### Calculated surface energy and work function of films that contain gallium

The table below lists the surface energy and work function of 14 films that contain gallium, as calculated with r2SCAN in the unnamed plane-wave code.

\begin{tabular}{lrrrr}
\hline
crystal & crystal structure & film & surface energy (J/m²) & work function (eV) \\
\hline
Ti2GaC(11-20) & P6\_3/mmc & 6.1 Å & 2.45 & 3.143 \\
Ti3Ga(0001) & P6\_3/mmc & 6.9 Å & 2.13 & 4.131 \\
GaCuO2(10-10) & R-3m & 4.3 Å & 2.01 & 5.500 \\
GaNi7P2(100) & I4/mmm & 5.4 Å & 1.86 & 4.660 \\
Ti2GaPt2Sb(110) & I-42d & 6.4 Å & 1.81 & 4.256 \\
YGaPt2(11-20) & P6\_3/mmc & 10.8 Å & 1.42 & 3.945 \\
Sc4GaPt3(11-20) & R-3m & 4.6 Å & 1.24 & 3.612 \\
HfTiGa2As2(100) & C2 & 8.9 Å & 1.22 & 4.323 \\
CaGaPt(010) & Pnma & 8.8 Å & 1.06 & 3.564 \\
ZnGaAu(10-10) & P-62m & 12.5 Å & 0.90 & 4.668 \\
ScAl2GaP4(110) & P4/mmm & 7.7 Å & 0.62 & 4.695 \\
ScGa3C3(11-20) & P-6m2 & 3.4 Å & 0.56 & 3.869 \\
GaBi(110) & zinc blende & 6.7 Å & 0.42 & 4.252 \\
Ga2InB2Sb5(11-20) & R3m & 6.1 Å & 0.34 & 4.203 \\
\hline
\end{tabular}

The values of work function do not follow those of surface energy in any recognizable pattern here. The largest work function in the table belongs to GaCuO2(10-10) (5.500 eV). The smallest belongs to Ti2GaC(11-20) (3.143 eV).